This table gives calculated values, not measured ones: the density, minimum direct gap and maximum zone-centre phonon frequency without LO shift of 7 crystals that contain tellurium, obtained with HSE06 in the unnamed code. The formula alone fixes the mean atomic mass, so this column is not a calculated result.

```
crystal	density (g/cm³)	mean atomic mass (u)	minimum direct gap (eV)	max. phonon at Γ, no LO shift (cm⁻¹)
Ga2TeSeS (Cc)	4.5	75.62	2.83	355.26
Al2CuAsTe2 (I-4m2)	4.8	74.61	1.73	374.11
Ga3CuP2Te2 (P-4m2)	5.2	73.73	1.14	353.22
AlGaCu2Te4 (I-4)	5.5	91.77	1.68	309.00
ZnTe (zinc blende)	5.5	96.49	2.15	174.49
Ga2Te5 (I4/m)	5.7	111.06	1.69	236.52
ZnTe (P6_422)	6.1	96.49	1.28	191.13
```

Of all entries, Al2CuAsTe2 reaches the highest maximum zone-centre phonon frequency without LO shift (374.11 cm⁻¹), while ZnTe (zinc blende) shows the lowest (174.49 cm⁻¹). In general, the density falls as the maximum zone-centre phonon frequency without LO shift rises, although not in every case. The tendency does not hold between Ga2Te5 and ZnTe (zinc blende): the maximum zone-centre phonon frequency without LO shift is 236.52 cm⁻¹ for Ga2Te5 and 174.49 cm⁻¹ for ZnTe (zinc blende), but the density is 5.7 g/cm³ for Ga2Te5 and 5.5 g/cm³ for ZnTe (zinc blende), so Ga2Te5 has the higher density. Averaged over the 3 crystals that contain copper, the maximum zone-centre phonon frequency without LO shift is 345.44 cm⁻¹, compared with 239.35 cm⁻¹ for the rest.